For 14 crystals that contain niobium, the volume per atom and maximum atomic spin moment were calculated with PBE. The calculations were run in VASP, and the results are collected in the table below. The mean atomic mass requires no calculation of the crystal. It is fixed by the composition.

| crystal | volume per atom (Å³) | mean atomic mass (u) | max. spin moment of an atom (μB) |
|---|---|---|---|
| Nb10FeSn7 (P-31m) | 19.24 | 101 | 2.3 |
| NbCrF6 (I4/mmm) | 17.69 | 32 | 3.6 |
| Nb6CrAs4 (C2/m) | 17.05 | 83 | 2.5 |
| Nb9Fe4Ge (I4/mcm) | 15.99 | 81 | 1.6 |
| ErNbO4 (I-4m2) | 14.88 | 54 | 2.9 |
| Nb2Cr4Ge5 (Ibam) | 14.44 | 69 | 1.9 |
| NbCr2Rh3 (Pmma) | 14.35 | 84 | 2.2 |
| ZrNb2Mn8Al (P3m1) | 13.15 | 62 | 1.2 |
| Ta2Nb2Co4Si7 (I4/mmm) | 13.11 | 65 | 0.0 |
| Nb3Co3C (Fd-3m) | 13.05 | 67 | 1.0 |
| TiNbFe4 (P3m1) | 12.91 | 61 | 1.7 |
| Nb3V2Ni13 (Cmmm) | 12.15 | 64 | 0.0 |
| NbVWO6 (Cm) | 11.82 | 47 | 1.7 |
| TaNb4CrN6 (P3m1) | 10.54 | 57 | 0.7 |

The volume per atom hardly separates Ta2Nb2Co4Si7 (13.11 Å³) from TiNbFe4 (12.91 Å³). The maximum atomic spin moment does, with 0.0 μB against 1.7 μB. In general, the maximum atomic spin moment rises with the volume per atom, though not in every case. The tendency does not hold for Ta2Nb2Co4Si7 and NbVWO6: Ta2Nb2Co4Si7 has the larger volume per atom, 13.11 Å³ against 11.82 Å³, but a smaller maximum atomic spin moment, 0.0 μB against 1.7 μB. Nb9Fe4Ge and NbCr2Rh3 form a second exception. Nb9Fe4Ge has the larger volume per atom of the two, at 15.99 Å³ against 14.35 Å³. Its maximum atomic spin moment, however, is smaller than that of NbCr2Rh3, at 1.6 μB against 2.2 μB.